Here are the calculated band gaps of 14 crystals that contain cadmium. Method: rVV10, run in VASP. The structures were relaxed beforehand with PBEsol. The column with mean atomic mass needs no calculation. The formula fixes it.

```
crystal              mean atomic mass (u)  band gap (eV)
HgCdTe2 (R3m)                      142.05           0.00
CdCu2SiTe4 (I-42m)                  97.25           0.36
CdAuPd6 (P4/mmm)                   118.49           0.00
CdCO3 (R-3c)                        34.48           2.73
Cd2SnO4 (spinel)                    58.22           0.16
Mg2CdO3 (Immm)                      34.84           1.75
ZnCdHg4Se6 (Cm)                    121.16           0.00
ZnCdHg4S6 (Cm)                      97.71           0.00
ZnCdHg4Te6 (Cm)                    145.48           0.00
ZnCdSn2O6 (R3)                      51.12           1.20
Rb2CdPbI6 (P4/mmm)                 125.19           0.18
Mn2CdSi (P4/mmm)                    62.59           0.00
Rb2CdPbF6 (P4/mmm)                  60.45           1.21
Rb2CdPbBr6 (P4/mmm)                 97.00           0.51
```

The mean atomic mass and the band gap mostly run against each other: a higher mean atomic mass usually means a smaller band gap. Not all crystals follow this. Rb2CdPbI6 has a higher mean atomic mass than Mn2CdSi, 125.19 u against 62.59 u. Its band gap, 0.18 eV, is still larger than the 0.00 eV of Mn2CdSi. For the 4 crystals that contain oxygen, the band gap averages 1.46 eV. The remaining crystals average 0.23 eV.